This entry covers 8 crystals of space group R-3 that contain chlorine. Their lattice parameter c and net spin moment per atom come from rev-vdW-DF2 calculations run in VASP. Unlike the other columns, the mean atomic mass is not computed but simply read off from the formula.

```
crystal,c (Å),net moment per atom (μB),mean atomic mass (u)
Ag2ReCl6,16.7453,0.3,68.29
ReCl6,16.2394,0.1,56.99
FeCl3,17.2345,1.2,40.55
MnCl3,16.9450,1.0,40.32
CrCl3,17.0981,0.8,39.59
VCl3,17.1779,0.5,39.32
TiCl3,17.4652,0.2,38.55
NiCl2O8,21.3943,0.2,23.42
```

Crystals with a larger lattice parameter c mostly have a lower mean atomic mass. FeCl3 does not fit this tendency. Its lattice parameter c is larger than that of CrCl3 (17.2345 Å against 17.0981 Å), yet its mean atomic mass is higher (40.55 u against 39.59 u). The largest lattice parameter c belongs to NiCl2O8, and the smallest to ReCl6.